**Band gap and density of crystals of space group P3m1**

This table holds calculated values of the band gap and density for 8 crystals of space group P3m1. All calculations used PW91 and were run in SIESTA 5.4.2.

```
crystal     band gap (eV)  density (g/cm³)
Si2SnPb5            0.000              6.8
CdCo3O4             0.000              5.8
Sc2Al3GaN6          1.128              4.6
Al2InAsP2           1.495              3.5
Si7Ge5              0.278              3.5
ScAlN2              3.216              3.3
AlBPN               1.366              2.9
Mg2SeS              2.747              2.6
```

As a rule, the band gap tends to be smaller where the density is higher. An example that does not fit is Sc2Al3GaN6, whose density (4.6 g/cm³) is higher than that of Si7Ge5 (3.5 g/cm³), although its band gap (1.128 eV) is larger than that of Si7Ge5 (0.278 eV).

The densities here come from PW91, which usually gives volumes slightly larger than measured and therefore densities slightly too low.